Band gap and Young's modulus across crystals of four elements

The table lists the band gap and Young's modulus of 19 crystals of four elements, calculated with PBEsol in VASP. The mean atomic mass does not come from the calculations. It follows from the formula.

| crystal | structure | band gap (eV) | mean atomic mass (u) | Young's modulus (GPa) |
|---|---|---|---|---|
| Al2Ga2Sb3As | Fmm2 | 0.285 | 79 | 81.15 |
| HfTiCN | P3m1 | 0.000 | 63 | 389.03 |
| LuYV2O8 | I-4 | 2.608 | 41 | 163.70 |
| TaCu3TeSe3 | R3m | 1.332 | 92 | 61.26 |
| Mg3HgSe2S2 | Pmm2 | 1.354 | 62 | 43.06 |
| ScInBi2O6 | R-3 | 2.651 | 67 | 140.98 |
| Li4Al4Si3Ge | P-43m | 0.000 | 24 | 124.71 |
| Ti4PdPt3Si4 | P-43m | 0.880 | 83 | 188.10 |
| Cs2LiGaCl6 | Fm-3m | 2.579 | 56 | 33.30 |
| LiSiBS4 | I-4 | 2.915 | 25 | 63.94 |
| CdHg2SeS2 | Cmc2_1 | 0.000 | 109 | 41.92 |
| Mg3ZnSe3S | P4/mmm | 0.000 | 51 | 113.43 |
| YScAl2N4 | P2/m | 0.545 | 30 | 322.04 |
| MgSc4ZnS8 | F-43m | 0.869 | 38 | 76.52 |
| LuTa2AlO8 | Immm | 2.472 | 58 | 240.57 |
| LaAl2Cu3O6 | C2/m | 2.021 | 40 | 150.35 |
| Mg6TeSeO12 | R-3 | 2.608 | 27 | 189.45 |
| Sr2ScTaO6 | P4/mmm | 1.323 | 50 | 236.58 |
| AlGa2P2N | P3m1 | 0.000 | 40 | 122.62 |

The Young's modulus peaks at 389.03 GPa for HfTiCN and bottoms out at 33.30 GPa for Cs2LiGaCl6. Across these crystals, the mean atomic mass does not follow the Young's modulus in any clear way. The mean Young's modulus is 277.90 GPa for the 3 crystals that contain nitrogen and 121.81 GPa for all others. The Young's modulus barely separates Ti4PdPt3Si4 (188.10 GPa) from Mg6TeSeO12 (189.45 GPa), while the mean atomic mass does: 83 u against 27 u.

PBEsol usually gives band gaps smaller than the measured values.